**Crystals that contain antimony: densities of states near the Fermi level**

Below are densities of states near the Fermi level for 7 crystals that contain antimony. The values were computed with SCAN, using GPAW 26.7.0. Before these calculations, all structures had been relaxed with rev-vdW-DF2. Mean atomic mass is fixed by the formula and is not a calculated quantity.

| crystal | structure | mean atomic mass (u) | DOS within 0.2 eV of the Fermi level (states/eV per atom) |
|---|---|---|---|
| FeSbTe2S2 | P-6m2 | 82.82 | 0.571 |
| AuGe2SbTe5 | P3m1 | 122.44 | 0.612 |
| BSbN2 | Cmm2 | 40.15 | 0.346 |
| GaBSbN | Pmm2 | 54.08 | 0.186 |
| GaGe2SbTe5 | P3m1 | 108.30 | 0.267 |
| AuPb2SbTe5 | P3m1 | 152.35 | 0.645 |
| AuSn2SbTe5 | P3m1 | 132.68 | 0.561 |

Mean atomic mass and density of states near the Fermi level tend to rise together: where mean atomic mass is higher, density of states near the Fermi level is mostly higher. The tendency does not hold for GaBSbN and BSbN2. Although the mean atomic mass of GaBSbN (54.08 u) is higher than that of BSbN2 (40.15 u), its density of states near the Fermi level (0.186 states/eV per atom) is lower than that of BSbN2 (0.346 states/eV per atom).